We calculated the density and mean nearest-neighbour distance for 13 crystals of four elements and collected the results in the table below. The method was PET-MAD-S 1.6, and the program was UPET. Unlike the other columns, the mean atomic mass needed no calculation. We worked it out from the formula.

```
crystal      structure  density (g/cm³)  mean atomic mass (u)  mean nearest-neighbour distance (Å)
SrAlSiH           P3m1            3.139                  35.9                                2.115
Mg2CuAuF6        Fm-3m            5.943                  42.3                                2.109
HfCoIr2Si4          Pm           10.640                  91.8                                2.358
In4As2PN           R3m            5.605                  81.8                                2.437
K2NaAlF6         Fm-3m            3.048                  24.2                                2.064
InCuAg5Sn           Pm            9.735                 104.6                                2.875
AgAuPdBi          R-3m           13.317                 155.1                                2.913
Na5InSe2S2        P2_1            3.032                  45.2                                2.668
CdGeBiN           P3m1            7.272                 102.0                                2.182
SrTaNO2         Pmc2_1            7.872                  62.9                                2.078
YSc4In3N8           Pm            6.177                  45.3                                2.271
Cd2Sn2BiSb3         C2            6.035                 129.6                                2.836
Sr2TaAlO6        Fm-3m            6.740                  47.9                                2.088
```

The mean atomic mass and the mean nearest-neighbour distance tended to move together. Crystals whose mean atomic mass was higher mostly had a mean nearest-neighbour distance that was larger. The trend did not hold for every pair. CdGeBiN had the higher mean atomic mass (102.0 u against 45.2 u), yet its mean nearest-neighbour distance (2.182 Å) was smaller than that of Na5InSe2S2 (2.668 Å). The largest mean nearest-neighbour distance in the table belonged to AgAuPdBi, with 2.913 Å, and the smallest to K2NaAlF6, with 2.064 Å.